**How lanthanum vacancies compare in defect formation energy and outward shift of the neighbours**

Using MACE-MPA-0 as implemented in MACE 0.3.16, we computed the defect formation energy and outward shift of the neighbours of 15 lanthanum vacancies, and the table shows them side by side.

| crystal | crystal structure | defect | defect formation energy (eV) | mean outward shift of neighbours (Å) |
|---|---|---|---|---|
| NaLaZr2O6 | Imm2 | La vacancy, cell of 39 atoms | 10.4 | 0.34 |
| La2TiZnO6 | R-3 | La vacancy, cell of 29 atoms | 11.4 | 0.26 |
| La2H5 | I4_1/amd | La vacancy, cell of 27 atoms | 2.9 | 0.22 |
| LaGaO3 | R-3c | La vacancy, cell of 29 atoms | 11.4 | 0.18 |
| LaSb | rock salt | La vacancy, cell of 31 atoms | 2.6 | 0.06 |
| LaNiBN | P4/nmm | La vacancy, cell of 31 atoms | 3.8 | 0.03 |
| LaSbTe | P4/nmm | La vacancy, cell of 23 atoms | 5.4 | 0.01 |
| La5Sn3 | P6_3/mcm | La vacancy (15-fold site), cell of 31 atoms | 2.1 | 0.00 |
| LaFeSi | P4/nmm | La vacancy, cell of 23 atoms | 2.7 | -0.01 |
| La2AuPt3Si4 | Amm2 | La vacancy (next to 2 Au, 8 Pt and 8 Si), cell of 29 atoms | 4.7 | -0.01 |
| LaAlGe | P-6m2 | La vacancy, cell of 23 atoms | 3.3 | -0.02 |
| LaTe3 | – | La vacancy, sheet, cell of 31 atoms | 1.4 | -0.04 |
| LaRh3B2 | P6/mmm | La vacancy, cell of 35 atoms | 1.5 | -0.05 |
| LaGa2 | Cmmm | La vacancy, −2.4% biaxial strain in the (11-20) plane, cell of 23 atoms | 1.2 | -0.07 |
| LaSn3 | Cu3Au type | La vacancy, cell of 31 atoms | 2.8 | -0.15 |

In most rows, outward shift of the neighbours and defect formation energy move together: a larger outward shift of the neighbours usually comes with a higher defect formation energy. One pair that goes against it is the La vacancy in LaSb and the La vacancy in La2AuPt3Si4. Although the La vacancy in LaSb has the larger outward shift of the neighbours, 0.06 Å compared with -0.01 Å, its defect formation energy of 2.6 eV is lower than the 4.7 eV of the La vacancy in La2AuPt3Si4. Splitting the table helps: the 3 entries that contain oxygen average 11.1 eV in defect formation energy, the remaining ones 2.9 eV. These are neutral defects. Their energies are calculated for atoms exchanged with the pure elements.